The values in the table below are the minimum optical phonon frequency and density of 6 crystals of space group F-43m, calculated with PBEsol using SIESTA.

```
crystal,min. optical phonon at Γ (cm⁻¹),density (g/cm³)
YCu4Pt,104.34,10.62
MgHfTlAg,98.30,10.62
MgZrTlAg,96.49,8.70
MgTiTlAg,95.60,8.41
RbKPtI6,-27.30,5.49
CsRbInAgI6,-32.81,5.06
```

The highest minimum optical phonon frequency belongs to YCu4Pt and the lowest minimum optical phonon frequency belongs to CsRbInAgI6, with values of 104.34 cm⁻¹ and -32.81 cm⁻¹. The minimum optical phonon frequency follows the density fairly well, in the sense that crystals whose density is higher mostly have a higher minimum optical phonon frequency too. Take MgTiTlAg 95.60 cm⁻¹, MgZrTlAg 96.49 cm⁻¹, MgHfTlAg 98.30 cm⁻¹, where one element moves down its group and the rest stay the same. The minimum optical phonon frequency goes up at every step. The phonon frequencies below follow the usual convention, so a negative value stands for an imaginary frequency. Any such value tells us the structure is not stable as it stands.